Maximum atomic spin moment and gap between filled and empty levels of point defects in crystals that contain caesium

Here we look at 7 point defects in crystals that contain caesium. For each one, the maximum atomic spin moment and gap between filled and empty levels were computed with r2SCAN+rVV10, using the unnamed plane-wave code, and the results are collected in the table. The geometry of each crystal comes from an earlier relaxation with r2SCAN, a separate method.

```
crystal     crystal structure                                      defect  max. spin moment of an atom (μB)  gap between filled and empty levels (eV)
CsFeS2                   Immm                   P-doped, cell of 32 atoms                              3.27                                      0.08
CsAuBr3                I4/mmm                  Se-doped, cell of 30 atoms                              0.39                                      0.00
Cs2MnTe2                 C2/c                   K-doped, cell of 30 atoms                              4.35                                      2.52
CsCrS2                   R-3m                   P-doped, cell of 28 atoms                              2.88                                      0.71
ThCs2Cl6                P-3m1           Cl interstitial, cell of 28 atoms                              0.35                                      0.00
CsRbNi2Cl6              P-6m2            F interstitial, cell of 31 atoms                              1.59                                      0.11
Cs2PtCl3F3               Fmm2  Cl vacancy (site 2 of 2), cell of 35 atoms                              0.41                                      1.73
```

Sort the rows by maximum atomic spin moment and the gap between filled and empty levels mostly climbs along with it, so a larger maximum atomic spin moment usually means a larger gap between filled and empty levels. The trend breaks for P-doped CsFeS2 and the Cl vacancy in Cs2PtCl3F3: P-doped CsFeS2 has a larger maximum atomic spin moment (3.27 μB, against 0.41 μB for the Cl vacancy in Cs2PtCl3F3), but the gap between filled and empty levels of P-doped CsFeS2 is smaller, at 0.08 eV against 1.73 eV.

The 3 crystals that contain chlorine have a mean maximum atomic spin moment of 0.78 μB. For the others the mean is 2.72 μB. Of all the crystals listed, K-doped Cs2MnTe2 has the largest maximum atomic spin moment and the Cl interstitial in ThCs2Cl6 the smallest maximum atomic spin moment, with 4.35 μB and 0.35 μB.